Using Quantum ESPRESSO, the distance to the site's neighbours, change in volume per atom and density of states near the Fermi level of 8 point defects in crystals that contain lanthanum were calculated with PBEsol. The results are set out in the table below.

<table>
<tr><th>crystal</th><th>crystal structure</th><th>defect</th><th>mean distance to neighbours (Å)</th><th>change in volume (%)</th><th>DOS within 0.4 eV of the Fermi level (states/eV per atom)</th></tr>
<tr><td>La2H5</td><td>I4_1/amd</td><td>10% F</td><td>2.6248</td><td>0.4</td><td>0.2</td></tr>
<tr><td>LaB2C2</td><td>P4/mbm</td><td>25% P</td><td>1.8696</td><td>10.3</td><td>0.2</td></tr>
<tr><td>LaIrGe3</td><td>I4mm</td><td>6.67% Si</td><td>2.5196</td><td>−0.6</td><td>0.3</td></tr>
<tr><td>Ba2LaCu3O7</td><td>Pmmm</td><td>14.3% N</td><td>1.9120</td><td>1.2</td><td>0.4</td></tr>
<tr><td>LaInPt</td><td>P-62m</td><td>16.7% Pb</td><td>3.2311</td><td>0.7</td><td>0.6</td></tr>
<tr><td>LaPt5</td><td>P6/mmm</td><td>Sr-doped, cell of 36 atoms</td><td>3.3530</td><td>0.0</td><td>0.6</td></tr>
<tr><td>LaMgNi4</td><td>F-43m</td><td>Cd-doped, cell of 24 atoms</td><td>2.9589</td><td>0.5</td><td>0.9</td></tr>
<tr><td>LaY2</td><td>P-6m2</td><td>6.25% Ca</td><td>3.5787</td><td>0.6</td><td>1.7</td></tr>
</table>

- Crystals with a higher density of states near the Fermi level mostly have a larger distance to the site's neighbours as well.
- Compare Ba2LaCu3O7 with 14.3% N with La2H5 with 10% F. The density of states near the Fermi level of Ba2LaCu3O7 with 14.3% N is 0.4 states/eV per atom, that of La2H5 with 10% F 0.2 states/eV per atom, and yet the distance to the site's neighbours of Ba2LaCu3O7 with 14.3% N (1.9120 Å) is smaller than that of La2H5 with 10% F (2.6248 Å).
- The distance to the site's neighbours ranges from 1.8696 Å for LaB2C2 with 25% P to 3.5787 Å for LaY2 with 6.25% Ca.